Calculated densities of states near the Fermi level for crystals of space group Pmmn

The table lists densities of states near the Fermi level for 6 crystals of space group Pmmn, calculated with WC in FLEUR MaX-R8.1. All structures had been relaxed with PBEsol before these calculations. Mean atomic mass is taken from the formula alone.

```
crystal,mean atomic mass (u),DOS within 0.2 eV of the Fermi level (states/eV per atom)
TaNi3,89,0.609
PdSi,67,0.246
RuB2,41,0.211
NiSi,43,0.274
NaCd,68,0.390
NiAg2Sn,98,0.424
```

On the whole, mean atomic mass follows density of states near the Fermi level: the higher the density of states near the Fermi level, the higher the mean atomic mass, with exceptions. Compare TaNi3 and NiAg2Sn. TaNi3 has a higher density of states near the Fermi level (0.609 states/eV per atom vs 0.424 states/eV per atom), but its mean atomic mass is lower: 89 u vs 98 u. Density of states near the Fermi level averages 0.436 states/eV per atom over the 3 crystals that contain nickel and 0.282 states/eV per atom over the remaining ones. The density of states near the Fermi level of TaNi3, 0.609 states/eV per atom, is the highest in the table. That of RuB2, 0.211 states/eV per atom, is the lowest.